Calculated density and volume per atom in crystals that contain antimony

Calculated density and volume per atom are given here for 19 crystals that contain antimony. The method is rev-vdW-DF2, and the program is VASP. The mean atomic mass is taken from the formula, not from the calculations.

| crystal | density (g/cm³) | volume per atom (Å³) | mean atomic mass (u) |
|---|---|---|---|
| InCuSb (I4mm) | 7.6 | 21.79 | 100 |
| BiSbTe3 (P3m1) | 7.0 | 33.69 | 143 |
| BiSb3Te4Se2 (R3m) | 6.6 | 31.23 | 124 |
| BiSb5Te9 (Cm) | 6.6 | 33.05 | 131 |
| InSb3Te6 (Pm) | 6.4 | 32.30 | 125 |
| SnSb2Te4 (C2/m) | 6.3 | 32.73 | 125 |
| AgSbNCl (R3m) | 6.2 | 18.61 | 70 |
| InBSbAs (R3m) | 6.2 | 21.56 | 81 |
| ScInGe2Sb2Te8 (R3m) | 6.2 | 30.13 | 112 |
| Sb4Te3Se3 (P2/m) | 6.1 | 30.02 | 111 |
| SbSe (P-3m1) | 6.0 | 27.81 | 100 |
| Sb2Se3 (R-3m) | 5.9 | 27.05 | 96 |
| Bi3SbS8 (Cm) | 5.8 | 23.80 | 84 |
| CuSn2SbF8 (P4mm) | 5.4 | 14.71 | 48 |
| GeBiSbS4 (Cm) | 5.3 | 23.94 | 76 |
| SiSbTe2S (P1) | 4.9 | 29.52 | 87 |
| CuSbH4 (Cmmm) | 4.9 | 10.74 | 32 |
| ScGeSbS4 (R3m) | 3.9 | 22.21 | 53 |
| B6SbN5 (R32) | 3.1 | 11.50 | 21 |

At 7.6 g/cm³, InCuSb has the highest density in the table. At the other end stands B6SbN5, with 3.1 g/cm³. The mean atomic mass and the density tend to rise together in this table. One exception is SnSb2Te4. Its mean atomic mass of 125 u exceeds the 100 u of InCuSb. Its density, 6.3 g/cm³, is nevertheless lower than the 7.6 g/cm³ of InCuSb. Each atom of SnSb2Te4 occupies 32.73 Å³. Each atom of InCuSb occupies 21.79 Å³. This is why SnSb2Te4 is less dense, even with heavier atoms. Density is the mean atomic mass divided by the volume per atom. In the table, 4 crystals contain sulfur. Their mean density is 5.0 g/cm³, against 6.0 g/cm³ for the rest.